The c-axis product of resistivity and mean free path, formation energy, basal-plane Drude plasma energy and mean nearest-neighbour distance of crystals that contain tungsten

The table below lists the c-axis product of resistivity and mean free path, formation energy, basal-plane Drude plasma energy and mean nearest-neighbour distance of 10 crystals that contain tungsten, calculated with PBEsol in VASP 6.6.1.

```json
[
  {"crystal": "Nb3W", "structure": "P4/mmm", "c-axis product of resistivity and mean free path (×10⁻¹⁶ Ω m²)": 5.17, "formation energy (eV/atom)": -0.0253, "basal-plane Drude plasma energy (eV)": 8.334, "mean nearest-neighbour distance (Å)": 2.7904},
  {"crystal": "IrW", "structure": "P4/mmm", "c-axis product of resistivity and mean free path (×10⁻¹⁶ Ω m²)": 9.74, "formation energy (eV/atom)": -0.2965, "basal-plane Drude plasma energy (eV)": 7.614, "mean nearest-neighbour distance (Å)": 2.7494},
  {"crystal": "NbWMo", "structure": "I4mm", "c-axis product of resistivity and mean free path (×10⁻¹⁶ Ω m²)": 9.94, "formation energy (eV/atom)": -0.0981, "basal-plane Drude plasma energy (eV)": 7.476, "mean nearest-neighbour distance (Å)": 2.7347},
  {"crystal": "NbW4", "structure": "R-3m", "c-axis product of resistivity and mean free path (×10⁻¹⁶ Ω m²)": 8.39, "formation energy (eV/atom)": -0.0450, "basal-plane Drude plasma energy (eV)": 7.163, "mean nearest-neighbour distance (Å)": 2.7290},
  {"crystal": "Ti2W3", "structure": "I4/mmm", "c-axis product of resistivity and mean free path (×10⁻¹⁶ Ω m²)": 12.11, "formation energy (eV/atom)": -0.0064, "basal-plane Drude plasma energy (eV)": 5.748, "mean nearest-neighbour distance (Å)": 2.7036},
  {"crystal": "WMoC", "structure": "I4_1md", "c-axis product of resistivity and mean free path (×10⁻¹⁶ Ω m²)": 11.75, "formation energy (eV/atom)": -0.0904, "basal-plane Drude plasma energy (eV)": 4.939, "mean nearest-neighbour distance (Å)": 2.0657},
  {"crystal": "Ta2WN3", "structure": "P-6", "c-axis product of resistivity and mean free path (×10⁻¹⁶ Ω m²)": 15.82, "formation energy (eV/atom)": -0.9355, "basal-plane Drude plasma energy (eV)": 4.577, "mean nearest-neighbour distance (Å)": 2.0666},
  {"crystal": "NbWGe4", "structure": "P4/mmm", "c-axis product of resistivity and mean free path (×10⁻¹⁶ Ω m²)": 42.39, "formation energy (eV/atom)": -0.2091, "basal-plane Drude plasma energy (eV)": 4.418, "mean nearest-neighbour distance (Å)": 2.7137},
  {"crystal": "ZrVWC2", "structure": "R3m", "c-axis product of resistivity and mean free path (×10⁻¹⁶ Ω m²)": 15.11, "formation energy (eV/atom)": -0.4268, "basal-plane Drude plasma energy (eV)": 4.164, "mean nearest-neighbour distance (Å)": 2.1237},
  {"crystal": "TiWC", "structure": "R3m", "c-axis product of resistivity and mean free path (×10⁻¹⁶ Ω m²)": 12.68, "formation energy (eV/atom)": -0.4237, "basal-plane Drude plasma energy (eV)": 3.141, "mean nearest-neighbour distance (Å)": 2.0931}
]
```

As a general tendency, rather than a rule, the crystals with a larger c-axis product of resistivity and mean free path are those with a lower basal-plane Drude plasma energy. The tendency does not hold for Ta2WN3 and TiWC. The c-axis product of resistivity and mean free path is 15.82 ×10⁻¹⁶ Ω m² for Ta2WN3 and 12.68 ×10⁻¹⁶ Ω m² for TiWC, but the basal-plane Drude plasma energy of Ta2WN3, 4.577 eV, is higher than the 3.141 eV of TiWC. Among these crystals, the c-axis product of resistivity and mean free path is largest for NbWGe4 (42.39 ×10⁻¹⁶ Ω m²) and smallest for Nb3W (5.17 ×10⁻¹⁶ Ω m²).